### Computed elastic constant C33, bulk modulus and formation energy for crystals of space group P4/mmm

The values in this table come from SevenNet-l3i5 calculations in SevenNet and cover the elastic constant C33, bulk modulus and formation energy of 10 crystals of space group P4/mmm. The formula alone fixes the mean atomic mass, so this column is not a calculated result.

\begin{tabular}{lrrrr}
\hline
crystal & mean atomic mass (u) & C33 (GPa) & bulk modulus (GPa) & formation energy (eV/atom) \\
\hline
Co2NiPt & 93 & 353.1 & 226.11 & -0.089 \\
Ti2Al8NiCu & 36 & 203.0 & 97.07 & -0.231 \\
MnCrSe2 & 66 & 87.5 & 41.97 & -0.311 \\
V2MnRu & 64 & 424.9 & 303.89 & -0.336 \\
Al2CoRh & 54 & 244.8 & 195.27 & -0.864 \\
LiCuBr2 & 58 & 40.2 & 36.14 & -0.872 \\
Sr2SnPbO6 & 60 & 234.5 & 119.28 & -1.883 \\
CsZr2BiO6 & 62 & 305.5 & 144.93 & -2.399 \\
La2ZnSiO6 & 47 & 316.5 & 182.04 & -2.716 \\
Sr2Ti2O5 & 39 & 126.9 & 116.00 & -2.906 \\
\hline
\end{tabular}

Ranking the crystals by elastic constant C33 and by bulk modulus gives broadly similar orders, with a higher elastic constant C33 usually meaning a higher bulk modulus. The tendency does not hold between Ti2Al8NiCu and Sr2Ti2O5: the elastic constant C33 is 203.0 GPa for Ti2Al8NiCu and 126.9 GPa for Sr2Ti2O5, but the bulk modulus is 97.07 GPa for Ti2Al8NiCu and 116.00 GPa for Sr2Ti2O5, so Ti2Al8NiCu has the lower bulk modulus. LiCuBr2 marks the lower end of the bulk modulus values with 36.14 GPa, and V2MnRu the upper end with 303.89 GPa.